# Degree of spin polarisation near the Fermi level, Fermi velocity, density of states near the Fermi level and net spin moment per atom of crystals that contain palladium

r2SCAN calculations in Quantum ESPRESSO supplied the degree of spin polarisation near the Fermi level, Fermi velocity, density of states near the Fermi level and net spin moment per atom of the 8 crystals that contain palladium in the following table. The structures used here come from an earlier relaxation carried out with PBE.

```
crystal   structure  degree of spin polarisation (%)  mean Fermi velocity (×10⁵ m/s)  DOS within 0.2 eV of the Fermi level (states/eV per atom)  net moment per atom (μB)
Fe2CoPd      P4/mmm                             41.1                             5.3                                                       0.38                     2.081
MnFeNiPd       Pmmm                             48.0                             4.9                                                       0.48                     2.070
FeCoNiPd       Pmmm                             49.0                             3.9                                                       0.59                     1.511
MnFePd2      P4/mmm                             58.2                             4.7                                                       0.53                     2.063
CoNi2Pd      P4/mmm                             63.0                             3.6                                                       0.93                     0.929
MnCoPd         P3m1                             66.4                             4.2                                                       0.75                     2.070
FeCo2Pd        P4mm                             67.3                             3.5                                                       0.76                     1.816
Ni3Pd          Cmmm                             79.7                             2.7                                                       1.36                     0.639
```

The highest degree of spin polarisation near the Fermi level belongs to Ni3Pd (79.7 %) and the lowest to Fe2CoPd (41.1 %). On the whole, the degree of spin polarisation near the Fermi level is higher where the density of states near the Fermi level is higher. A departure from this is found for FeCoNiPd and MnFePd2. Although the density of states near the Fermi level of FeCoNiPd is higher (0.59 states/eV per atom versus 0.53 states/eV per atom), its degree of spin polarisation near the Fermi level is lower (49.0 % versus 58.2 %). A mean degree of spin polarisation near the Fermi level of 52.7 % is found for the 5 crystals that contain iron, and of 69.7 % for the rest.